For 9 sheets that contain germanium, we calculated the layer spacing, mean nearest-neighbour distance and minimum direct gap with r2SCAN+D3(BJ), using GPAW. The results are given below.

```
crystal                       form  layer spacing (Å)  mean nearest-neighbour distance (Å)  minimum direct gap (eV)
GeSn3Se8                  2 layers               6.22                                 2.64                    0.732
GeSe2         parallel, Se over Se               6.75                                 2.55                    0.690
GeSnSe3S                  2 layers               6.11                                 2.54                    0.605
CdGeBr6                   3 layers               6.14                                 2.53                    1.781
GeSeS      turned 180°, Se over Se               6.00                                 2.46                    0.794
GeAs                      2 layers               6.80                                 2.44                    1.368
GeS2                      3 layers               5.54                                 2.24                    1.931
Ge2CO2                    2 layers               6.11                                 1.83                    2.134
Si3GeC2O4                 2 layers               6.15                                 1.72                    2.300
```

The largest minimum direct gap in the set belongs to Si3GeC2O4, at 2.300 eV, while GeSnSe3S has the smallest minimum direct gap, at 0.605 eV. The mean nearest-neighbour distance mostly decreases as the minimum direct gap increases. The trend does not hold for GeSn3Se8 and GeSnSe3S. Although the minimum direct gap of GeSn3Se8 is larger (0.732 eV compared with 0.605 eV), its mean nearest-neighbour distance is larger, at 2.64 Å against 2.54 Å.